**Crystals of space group P-3m1: calculated elastic constant C13 and band gap**

Using PBE in VASP, we computed the elastic constant C13 and band gap of 12 crystals of space group P-3m1. The table summarizes what came out. Band gaps from PBE usually come out below the measured ones.

```
crystal   C13 (GPa)  band gap (eV)
Na3ICl2       13.49          2.961
Li2SnN2       47.48          1.851
CaMg2Sb2      20.90          0.799
CdSn2S3       44.43          0.274
Cs2SnF6       11.56          5.321
SrMg2N2       48.60          1.700
KTlBr2        10.63          3.240
CsLi3O2        6.38          2.061
Ag3Br2Cl      34.92          0.727
GaIn2N3       81.30          0.181
CeCuGeH       50.84          0.171
Al3Ni2Rh      96.51          0.000
```

Sorting by band gap and by elastic constant C13 gives broadly opposite orders, since crystals with a larger band gap tend to have a lower elastic constant C13. Li2SnN2 and CaMg2Sb2 go against this tendency. The band gap of Li2SnN2 (1.851 eV) is larger than that of CaMg2Sb2 (0.799 eV), yet its elastic constant C13 (47.48 GPa) is higher than the elastic constant C13 of CaMg2Sb2 (20.90 GPa). Cs2SnF6 and CsLi3O2 are a further exception. The band gap is larger for Cs2SnF6 (5.321 eV) than for CsLi3O2 (2.061 eV), but the elastic constant C13 does not follow, since 11.56 GPa for Cs2SnF6 is higher than 6.38 GPa for CsLi3O2. The largest band gap in the table belongs to Cs2SnF6, and the smallest band gap belongs to Al3Ni2Rh.